# A table of formation energy and minimum optical phonon frequency for crystals of space group Amm2

For 17 crystals of space group Amm2, the formation energy and minimum optical phonon frequency were calculated with MACE-MPA-0 using MACE, and the results are collected in the following table.

| crystal | formation energy (eV/atom) | min. optical phonon at Γ (cm⁻¹) |
|---|---|---|
| Fe3Mo3Sn2 | 0.188 | 31.9 |
| Co3Au3Sn2 | 0.153 | 27.5 |
| Ga2In4Sb3As3 | 0.013 | −47.0 |
| BaCaMg2Zn2 | −0.128 | 36.2 |
| ZrTiFe2H2 | −0.246 | 102.3 |
| TaCo3Ir3Mo | −0.287 | 90.8 |
| VWSi3Ge | −0.295 | 144.1 |
| Ta3B2C | −0.336 | 91.5 |
| Ta2Cu2P3Cl3 | −0.450 | 21.5 |
| Cd2Pb4TeSe4S | −0.474 | −61.4 |
| ScPt2W | −0.567 | 51.1 |
| MgCdSn2S4 | −0.609 | 39.5 |
| Pd5PtSi3 | −0.697 | 42.8 |
| NaLaRu2O6 | −1.813 | 90.4 |
| LaNbPb2O6 | −2.342 | 34.1 |
| ScTaPb2O6 | −2.510 | 39.0 |
| KNaTa2O6 | −2.809 | −26.6 |

Among these crystals, the highest minimum optical phonon frequency belongs to VWSi3Ge (144.1 cm⁻¹) and the lowest minimum optical phonon frequency to Cd2Pb4TeSe4S (−61.4 cm⁻¹). As far as this table shows, the formation energy cannot be told from the minimum optical phonon frequency. Close in minimum optical phonon frequency (90.8 cm⁻¹ and 90.4 cm⁻¹), the crystals TaCo3Ir3Mo and NaLaRu2O6 are far apart in formation energy, at −0.287 eV/atom and −1.813 eV/atom. Imaginary phonon frequencies appear in the table with a negative sign. Their presence indicates that the structure, as given, is not a stable form. These calculations leave open whether each crystal can be made. Several may exist only on paper.